# Calculated volume per atom and density of crystals of space group Im-3m

Here are 16 crystals of space group Im-3m, each with its volume per atom and density as calculated using PBEsol in SIESTA 5.4.2.

| crystal | volume per atom (Å³) | density (g/cm³) |
|---|---|---|
| Cs4SnPb3Br12 | 40.155 | 4.61 |
| Cs4CaPb3Br12 | 39.558 | 4.52 |
| Cs4GePb3Br12 | 38.790 | 4.68 |
| Cs4CdPb3Br12 | 38.693 | 4.77 |
| Te3Se | 29.215 | 6.56 |
| AgTe3 | 27.815 | 7.32 |
| TeSe3 | 24.534 | 6.17 |
| AgSe3 | 21.153 | 6.77 |
| Li4Mg3Bi | 20.118 | 3.19 |
| MnGa4 | 17.073 | 6.49 |
| Mg4AuRh3 | 15.314 | 8.17 |
| CoW7 | 15.257 | 18.31 |
| Zn4CuRe3 | 13.340 | 13.75 |
| Re3MoO12 | 13.332 | 6.59 |
| Fe5Co3 | 11.067 | 8.55 |
| Fe7Co | 11.047 | 8.45 |

On the whole, crystals with a larger volume per atom have a lower density, though the rule is not strict. The trend is not without exceptions. The volume per atom of Cs4CdPb3Br12 is larger than that of Li4Mg3Bi, 38.693 Å³ compared with 20.118 Å³, but the density of Cs4CdPb3Br12 is higher: 4.77 g/cm³ against 3.19 g/cm³. The mean atomic mass explains why Cs4CdPb3Br12 beats Li4Mg3Bi on density despite its larger volume per atom. At 111.22 u against 38.71 u, the heavier atoms more than make up for the room they occupy. The same thing happens with AgTe3 and MnGa4, whose volumes per atom are 27.815 Å³ and 17.073 Å³ respectively. Despite the larger volume per atom, AgTe3 ends up with a density of 7.32 g/cm³, which is higher than the 6.49 g/cm³ of MnGa4. Because density is the mean atomic mass divided by the volume per atom, heavier atoms can compensate for a looser packing. That is what happens with AgTe3: its atoms average 122.67 u, against 66.77 u for MnGa4, so it is the denser crystal despite its larger volume per atom.